### Computed maximum atomic spin moment and substitution energy of gallium-doped crystals that contain oxygen

We calculated the maximum atomic spin moment and substitution energy of 6 gallium-doped crystals that contain oxygen with PBEsol, using SIESTA 5.4.2, and collected the results in the table below.

| crystal | crystal structure | defect | max. spin moment of an atom (μB) | substitution energy (eV) |
|---|---|---|---|---|
| ZrHfGe2O8 | I-4 | Ga-doped, cell of 24 atoms | 0.1 | 1.2 |
| Si3SnO8 | C2 | Ga-doped, cell of 24 atoms | 0.1 | 5.4 |
| MgZnSi2O6 | R3 | Ga-doped, cell of 40 atoms | 0.4 | 2.0 |
| MnO2 | P4_2/mnm | Ga-doped, cell of 24 atoms | 2.4 | 1.0 |
| Cr2CoO4 | spinel | Ga-doped, cell of 28 atoms | 2.8 | −2.0 |
| MnSnO3 | R3c | Ga-doped, cell of 40 atoms | 4.4 | −0.9 |

The substitution energy tended to fall as the maximum atomic spin moment rose. The tendency did not hold for Ga-doped MgZnSi2O6 compared with Ga-doped ZrHfGe2O8: with a larger maximum atomic spin moment (0.4 μB against 0.1 μB), Ga-doped MgZnSi2O6 had a higher substitution energy, 2.0 eV against 1.2 eV.